This table reports calculated shear modulus, Poisson's ratio, elastic constant C44 and lattice parameter a for 10 crystals of space group Pm-3m that contain boron. The calculations used PET-MAD-S 1.6 in UPET.

```
crystal,shear modulus (GPa),Poisson's ratio,C44 (GPa),a (Å)
ScZn3B,7,0.462,8.8,4.170
LuB6,63,0.334,21.8,4.057
CaB6,91,0.232,55.1,4.128
KB6,91,0.177,73.5,4.213
LaB6,91,0.210,72.2,4.172
YB6,95,0.256,52.9,4.069
SrB6,106,0.183,78.0,4.186
BaB6,113,0.191,99.8,4.270
Hf4BC3,158,0.186,143.9,4.682
Ti4BN3,175,0.218,151.8,4.302
```

Across the table, lattice parameter a and elastic constant C44 tend to increase together: crystals with a larger lattice parameter a mostly have a higher elastic constant C44. ScZn3B and YB6 depart from this tendency. ScZn3B has the larger lattice parameter a (4.170 Å against 4.069 Å), yet its elastic constant C44 (8.8 GPa) is lower than that of YB6 (52.9 GPa). Along CaB6 4.128 Å, SrB6 4.186 Å, BaB6 4.270 Å, where one element descends its group in the periodic table, every step raises the lattice parameter a. Although the lattice parameter a of ScZn3B (4.170 Å) is close to that of LaB6 (4.172 Å), the elastic constant C44 is 8.8 GPa for ScZn3B and 72.2 GPa for LaB6.